The following table gathers 13 crystals of space group R3m, together with their volume per atom and formation energy as calculated at the PBE level in the unnamed code.

| crystal | volume per atom (Å³) | formation energy (eV/atom) |
|---|---|---|
| HfTi4Nb2N7 | 10.26 | -1.48 |
| Si6SnC7 | 11.29 | -0.03 |
| Al2Ga3AsN4 | 13.55 | -0.55 |
| MgSnN2 | 14.48 | -0.20 |
| TiCoRu3Si10 | 14.96 | -0.32 |
| TiCoPd3Si10 | 15.65 | -0.26 |
| CaZnGaPt | 21.20 | -0.64 |
| In3Au2Pd | 23.03 | -0.21 |
| SrZnGaPt | 23.20 | -0.63 |
| Ga7As6P | 23.28 | -0.36 |
| BaZnGaPt | 25.00 | -0.60 |
| CdHgTeSe | 33.26 | -0.36 |
| GaIn4Bi5 | 38.90 | 0.02 |

For this set of crystals, the volume per atom neither rises nor falls in any recognisable way with the formation energy. The formation energy is highest for GaIn4Bi5, at 0.02 eV/atom, and lowest for HfTi4Nb2N7, at -1.48 eV/atom.

Calculations of this kind do not show whether all of these crystals can actually be made, and some of them exist only on paper.